A comparison of formation energy, volume per atom and density in crystals of space group P4/mmm that contain oxygen

For this report, 16 crystals of space group P4/mmm that contain oxygen were studied. Their formation energy, volume per atom and density, as calculated with MACE-MPA-0 in MACE 0.3.16, are shown in the table. The mean atomic mass in the table is not a result of the calculations. It follows directly from the formula of each crystal.

| crystal | formation energy (eV/atom) | volume per atom (Å³) | mean atomic mass (u) | density (g/cm³) |
|---|---|---|---|---|
| Sr2CeSnO6 | -2.77 | 15.60 | 53.01 | 5.64 |
| BaIn2SnO6 | -1.46 | 14.87 | 58.17 | 6.50 |
| ZrSiO4 | -2.46 | 9.66 | 30.55 | 5.25 |
| Zr3SnPb2O9 | -2.50 | 14.82 | 63.38 | 7.10 |
| HfTiO4 | -3.27 | 10.17 | 48.39 | 7.91 |
| SnPbSO2 | -0.96 | 17.84 | 77.99 | 7.26 |
| ZrHf3O8 | -3.61 | 11.02 | 62.89 | 9.48 |
| Ba2Ca2CdPd3O8 | -1.71 | 16.16 | 57.15 | 5.87 |
| NaCa2Nb3O10 | -2.78 | 14.67 | 33.87 | 3.83 |
| TiNbSn2O6 | -2.16 | 13.26 | 47.42 | 5.94 |
| NaCuO | -0.96 | 15.00 | 34.18 | 3.78 |
| Ti2GaAgO6 | -1.97 | 11.54 | 36.93 | 5.31 |
| LaNbPb2O6 | -2.05 | 16.37 | 74.22 | 7.53 |
| RuPbSO2 | -0.59 | 16.02 | 74.47 | 7.72 |
| BaCaTi2O6 | -3.23 | 12.42 | 36.91 | 4.93 |
| Ce3HfO8 | -3.60 | 12.87 | 60.57 | 7.81 |

There is a general tendency for the volume per atom and the formation energy to rise together, so a larger volume per atom usually comes with a higher formation energy. An exception is Sr2CeSnO6: its volume per atom is larger than that of Ti2GaAgO6 (15.60 Å³ against 11.54 Å³), yet its formation energy is lower (-2.77 eV/atom against -1.97 eV/atom). The 4 crystals that contain lead have a mean volume per atom of 16.26 Å³, while the others have a mean volume per atom of 13.10 Å³.